Calculated density and mean nearest-neighbour distance of crystals that contain copper

The table below lists the density and mean nearest-neighbour distance of 8 crystals that contain copper, all calculated with PBE in GPAW 26.7.0.

| crystal | structure | density (g/cm³) | mean nearest-neighbour distance (Å) |
|---|---|---|---|
| Cu2ZnSnSe4 | I-42m | 5.43 | 2.47 |
| CuAu3Pd | P3m1 | 13.36 | 2.65 |
| Cs2InCuCl6 | Fm-3m | 3.93 | 2.80 |
| AlCu | R-3m | 5.41 | 2.62 |
| CoCu5Sn6 | R-3 | 8.00 | 2.57 |
| Cu3Ag3Sn2 | Amm2 | 9.08 | 2.75 |
| GaCu6Pt | P4/mmm | 10.37 | 2.62 |
| Ni3Cu2AgSn2 | Pmm2 | 9.30 | 2.65 |

As far as this table goes, the mean nearest-neighbour distance and the density seem to be unrelated.